All values in the following table come from PBE0@PBE calculations in GPAW 26.7.0 and give the minimum direct gap, ionisation energy and electron affinity of 8 sheets that contain tungsten. The crystal structures used here had been relaxed beforehand with rev-vdW-DF2.

```
crystal            form  minimum direct gap (eV)  ionisation energy (eV)  electron affinity (eV)
WO2            3 layers                      3.0                    6.86                     4.3
WS2            4 layers                      3.0                    5.75                     3.4
WSe2           2 layers                      2.9                    5.59                     3.1
WMoS4          2 layers                      2.9                    6.02                     3.5
W2SeS3         4 layers                      2.7                    5.37                     3.2
WMoTe2Se2  single layer                      2.4                    5.39                     3.0
WTe2       single layer                      2.3                    5.23                     2.9
WMoTe4     single layer                      2.3                    5.26                     3.0
```

Of all the crystals in the table, WO2 has the highest ionisation energy at 6.86 eV, while WTe2 has the lowest at 5.23 eV. As a rule of thumb for this table, a larger electron affinity goes along with a higher ionisation energy, though not in every case. One exception to this is W2SeS3, which has a larger electron affinity than WSe2 (3.2 eV against 3.1 eV), yet its ionisation energy of 5.37 eV is lower than the 5.59 eV of WSe2. For the 3 crystals that contain tellurium, the ionisation energy averages 5.29 eV, whereas the other crystals come to 5.92 eV on average.